### Mean nearest-neighbour distance and minimum direct gap for a set of crystals that contain sulfur

The table lists mean nearest-neighbour distance and minimum direct gap for 9 crystals that contain sulfur, calculated with r2SCAN in the unnamed plane-wave code.

```
crystal    structure  mean nearest-neighbour distance (Å)  minimum direct gap (eV)
SiS2          C222_1                                2.131                    3.098
BaS        CsCl type                                3.321                    1.998
Li2PdS2         Immm                                2.374                    1.525
SrSnS3          Pnma                                2.636                    1.412
MgS2        P6_3/mmc                                2.258                    1.391
Cd5TeSe3S       Imm2                                2.650                    0.912
NbAgS3           R3c                                2.356                    0.893
Ge2SnTe2S         Cm                                2.675                    0.815
Zn6SeS5        P-62m                                2.503                    0.790
```

Of all entries, BaS reaches the largest mean nearest-neighbour distance, 3.321 Å, while SiS2 has the smallest mean nearest-neighbour distance, 2.131 Å. The table shows no clear relation between mean nearest-neighbour distance and minimum direct gap.